We calculated the density and volume per atom of 10 crystals of space group P4mm with MACE-MPA-0. The runs were done in MACE 0.3.16. The table below collects the results. The mean atomic mass follows from the composition. It is not an output of the calculations.

| crystal | density (g/cm³) | volume per atom (Å³) | mean atomic mass (u) |
|---|---|---|---|
| Ti2HgN2 | 6.3 | 17.1 | 64.9 |
| Al2CoNi | 5.7 | 12.4 | 42.9 |
| TaNb2SbO10 | 4.0 | 19.2 | 46.3 |
| ScFeBC | 4.8 | 10.8 | 30.9 |
| InAg9SnSb | 9.4 | 19.6 | 110.5 |
| VPtRu3Si5 | 8.9 | 12.9 | 69.0 |
| TiVMnCo | 7.1 | 12.5 | 53.2 |
| TiAlIrRu | 10.8 | 14.2 | 92.0 |
| InCu9SnSb | 8.8 | 14.5 | 77.3 |
| InAu9SnSb | 15.1 | 19.6 | 177.3 |

In most cases, the crystals with a higher mean atomic mass also have a larger volume per atom. VPtRu3Si5 and TaNb2SbO10 run against this trend. VPtRu3Si5 has the higher mean atomic mass (69.0 u against 46.3 u). Yet its volume per atom is smaller (12.9 Å³ against 19.2 Å³). The comparison of TiAlIrRu with Ti2HgN2 gives another counterexample. For TiAlIrRu, the mean atomic mass is 92.0 u, and for Ti2HgN2, it is 64.9 u. Despite the higher mean atomic mass, TiAlIrRu has a volume per atom of 14.2 Å³, which is smaller than the 17.1 Å³ of Ti2HgN2. We separate the 4 crystals that contain antimony from the rest. Their mean volume per atom is 18.2 Å³, against 13.3 Å³ for the others.